## Calculated density, band gap and effective hole mass for crystals that contain zinc

Below are density, band gap and effective hole mass for 9 crystals that contain zinc. All values come from PBEsol calculations run in VASP.

| crystal | structure | density (g/cm³) | band gap (eV) | hole mass (mₑ) |
|---|---|---|---|---|
| ZnCd2HgSe2S2 | Aem2 | 5.90 | 0.36 | 0.127 |
| ZnCdCu4Si2Se8 | Pm | 5.43 | 0.42 | 0.221 |
| Zn8SeS6O | F-43m | 4.52 | 0.57 | 0.302 |
| Mg3Zn6Cd3Se11S | P31m | 4.82 | 0.90 | 0.337 |
| Sc2Zn2AlInO8 | Cm | 4.89 | 1.93 | 0.837 |
| SrZnO2 | R-3m | 4.13 | 2.31 | 1.321 |
| MgZnS2 | R3m | 3.06 | 2.37 | 0.455 |
| ZnSi2GeO6 | R3 | 3.93 | 3.14 | 1.323 |
| ZnSeO3 | Pbca | 4.75 | 4.03 | 2.671 |

The largest effective hole mass belongs to ZnSeO3 with 2.671 mₑ, the smallest effective hole mass to ZnCd2HgSe2S2 with 0.127 mₑ. In general, the band gap increases with the effective hole mass, though not in every case. Sc2Zn2AlInO8 and MgZnS2 go against this. Sc2Zn2AlInO8 has the larger effective hole mass (0.837 mₑ against 0.455 mₑ), yet its band gap, 1.93 eV, is smaller than that of MgZnS2, 2.37 eV. Splitting the table by whether the crystals contain oxygen gives a mean effective hole mass of 1.291 mₑ for those 5 and 0.285 mₑ for the others.